# Memo on distance to the site's neighbours and substitution energy of point defects in crystals that contain nitrogen

For 8 point defects in crystals that contain nitrogen I calculated the distance to the site's neighbours and substitution energy with PBEsol in VASP. The results are in the table that follows.

\begin{tabular}{lrrrr}
\hline
crystal & crystal structure & defect & mean distance to neighbours (Å) & substitution energy (eV) \\
\hline
Al3AsPN & Imm2 & Sn-doped, cell of 30 atoms & 2.5055 & 1.671 \\
YSc2InN4 & I4/mmm & S-doped, cell of 32 atoms & 2.4907 & 0.624 \\
LaTaN2O & Fmmm & Si-doped, cell of 30 atoms & 2.3610 & 5.861 \\
NbN & NiAs type & P-doped, cell of 36 atoms & 2.3309 & 3.808 \\
Nb2MoN3 & P-6m2 & V-doped, cell of 24 atoms & 2.1572 & 0.044 \\
GaAl3N4 & Pm-3m & O-doped, cell of 32 atoms & 2.1203 & -0.314 \\
Si5GeN8 & Pm & In-doped, cell of 28 atoms & 2.0086 & 6.347 \\
HgSiN2 & R3m & Ge-doped, cell of 28 atoms & 1.7453 & 1.658 \\
\hline
\end{tabular}

Knowing the substitution energy of a crystal in this set tells me little about its distance to the site's neighbours. With values of 1.671 eV and 1.658 eV, Sn-doped Al3AsPN and Ge-doped HgSiN2 are almost equal in substitution energy, yet their distance to the site's neighbours differs clearly: 2.5055 Å against 1.7453 Å. I find the highest substitution energy for In-doped Si5GeN8, 6.347 eV, and the lowest substitution energy for O-doped GaAl3N4, -0.314 eV. For the defects, which are neutral, the energies assume exchange of atoms with the pure elements.